For 8 point defects in crystals that contain lithium, the maximum atomic spin moment and distance to the site's neighbours were obtained from r2SCAN calculations carried out in GPAW, and the results are compiled below.

<table>
<tr><th>crystal</th><th>crystal structure</th><th>defect</th><th>max. spin moment of an atom (μB)</th><th>mean distance to neighbours (Å)</th></tr>
<tr><td>Li3NbS4</td><td>P-43m</td><td>As-doped, cell of 32 atoms</td><td>0.27</td><td>2.70</td></tr>
<tr><td>KNaLi2Se2</td><td>P4mm</td><td>25% P, +1% biaxial strain in the (001) plane</td><td>0.27</td><td>2.66</td></tr>
<tr><td>CsLi3S2</td><td>P-3m1</td><td>P-doped, cell of 36 atoms</td><td>0.29</td><td>2.39</td></tr>
<tr><td>LiHS</td><td>Pmc2_1</td><td>Sb-doped, cell of 24 atoms</td><td>0.30</td><td>1.70</td></tr>
<tr><td>LiInS2</td><td>I-42d</td><td>25% Sb</td><td>0.31</td><td>2.81</td></tr>
<tr><td>LiTaO3</td><td>R-3</td><td>25% W</td><td>0.65</td><td>1.99</td></tr>
<tr><td>LiH</td><td>rock salt</td><td>12.5% Ni</td><td>0.78</td><td>1.80</td></tr>
<tr><td>Li2InNi</td><td>F-43m</td><td>25% Co</td><td>1.71</td><td>2.71</td></tr>
</table>

A clear connection between maximum atomic spin moment and distance to the site's neighbours cannot be established from these data.